## Calculated change in volume per atom and distance to the site's neighbours of tin-doped crystals

Below are 14 tin-doped crystals, each with its change in volume per atom and distance to the site's neighbours as calculated with rigid-ion Morse in LAMMPS.

| crystal | crystal structure | defect | change in volume (%) | mean distance to neighbours (Å) |
|---|---|---|---|---|
| Zn2SiO4 | I-42d | Sn-doped, cell of 28 atoms | 4.05 | 1.9057 |
| SiO2 | P3_221 | Sn-doped, cell of 27 atoms | 7.18 | 1.9079 |
| Mg2GeO4 | spinel | Sn-doped, cell of 56 atoms | 1.50 | 1.9105 |
| TiSi2O6 | C222 | Sn-doped, cell of 36 atoms | 1.73 | 1.9110 |
| SiGeO4 | I4_1md | Sn-doped, cell of 36 atoms | 2.42 | 1.9879 |
| CaGe2O5 | Pbam | Sn-doped, cell of 32 atoms | 2.59 | 2.0126 |
| MnGeO3 | R-3 | Sn-doped, cell of 40 atoms | 1.97 | 2.0150 |
| SrTiO3 | cubic perovskite | Sn-doped, cell of 40 atoms | 1.41 | 2.0260 |
| GeO2 | Pbcn | Sn-doped, cell of 24 atoms | 3.18 | 2.0263 |
| TiCoO3 | R-3 | Sn-doped, cell of 40 atoms | 1.10 | 2.0264 |
| TiO2 | P4_2/mnm | Sn-doped, cell of 24 atoms | 1.78 | 2.0352 |
| BaTiO3 | cubic perovskite | Sn-doped, cell of 40 atoms | 1.15 | 2.0661 |
| BaZrO3 | cubic perovskite | Sn-doped, cell of 40 atoms | -0.62 | 2.0710 |
| ZrO2 | P2_1/c | Sn-doped, cell of 24 atoms | 0.52 | 2.1619 |

A larger change in volume per atom tends to go with a smaller distance to the site's neighbours in this table. The tendency does not hold between Sn-doped GeO2 and Sn-doped Mg2GeO4: the change in volume per atom is 3.18 % for Sn-doped GeO2 and 1.50 % for Sn-doped Mg2GeO4, but the distance to the site's neighbours is 2.0263 Å for Sn-doped GeO2 and 1.9105 Å for Sn-doped Mg2GeO4, so Sn-doped GeO2 has the larger distance to the site's neighbours. Sn-doped TiO2 and Sn-doped SrTiO3 also depart from the tendency: Sn-doped TiO2 has the larger change in volume per atom (1.78 % against 1.41 %), yet its distance to the site's neighbours is larger (2.0352 Å against 2.0260 Å). Of all entries, Sn-doped ZrO2 reaches the largest distance to the site's neighbours (2.1619 Å), while Sn-doped Zn2SiO4 shows the smallest (1.9057 Å). Averaged over the 4 crystals that contain silicon, the distance to the site's neighbours is 1.9281 Å, compared with 2.0351 Å for the rest.